# Crystals of space group P2_1/c: minimum direct gap, formation energy and density

This brief covers 12 crystals of space group P2_1/c. For each, it gives minimum direct gap, formation energy and density. The values come from r2SCAN+D3(BJ)-ATM calculations run in the unnamed plane-wave code.

```json
[
  {"crystal": "HfSe2", "minimum direct gap (eV)": 1.268, "formation energy (eV/atom)": -1.41, "density (g/cm³)": 8.121},
  {"crystal": "TaIrO4", "minimum direct gap (eV)": 1.076, "formation energy (eV/atom)": -1.96, "density (g/cm³)": 11.843},
  {"crystal": "TeH3C4", "minimum direct gap (eV)": 2.162, "formation energy (eV/atom)": 0.17, "density (g/cm³)": 2.736},
  {"crystal": "ZnH10C10I4N2", "minimum direct gap (eV)": 1.388, "formation energy (eV/atom)": -0.24, "density (g/cm³)": 2.822},
  {"crystal": "TaNO", "minimum direct gap (eV)": 2.575, "formation energy (eV/atom)": -2.21, "density (g/cm³)": 10.999},
  {"crystal": "C5F4", "minimum direct gap (eV)": 3.260, "formation energy (eV/atom)": -0.86, "density (g/cm³)": 2.072},
  {"crystal": "H3SeC4", "minimum direct gap (eV)": 2.593, "formation energy (eV/atom)": 0.09, "density (g/cm³)": 2.216},
  {"crystal": "SiGeO4", "minimum direct gap (eV)": 4.053, "formation energy (eV/atom)": -2.38, "density (g/cm³)": 5.375},
  {"crystal": "H3C4O", "minimum direct gap (eV)": 2.947, "formation energy (eV/atom)": -0.17, "density (g/cm³)": 1.390},
  {"crystal": "ZnH10C10Br4N2", "minimum direct gap (eV)": 2.004, "formation energy (eV/atom)": -0.31, "density (g/cm³)": 2.450},
  {"crystal": "H3C4S", "minimum direct gap (eV)": 2.808, "formation energy (eV/atom)": 0.00, "density (g/cm³)": 1.491},
  {"crystal": "NbSbO4", "minimum direct gap (eV)": 2.534, "formation energy (eV/atom)": -2.27, "density (g/cm³)": 5.585}
]
```

For density, TaIrO4 leads with 11.843 g/cm³. H3C4O comes last with 1.390 g/cm³. The formation energy and the density tend to move in opposite directions. Crystals with a higher formation energy mostly have a lower density. Not every pair fits. For TaIrO4, the formation energy is -1.96 eV/atom, higher than the -2.38 eV/atom of SiGeO4. Its density of 11.843 g/cm³ is higher than the 5.375 g/cm³ of SiGeO4. Split the table by whether the crystals contain carbon. The 7 that do average 2.168 g/cm³ in density. The rest average 8.385 g/cm³.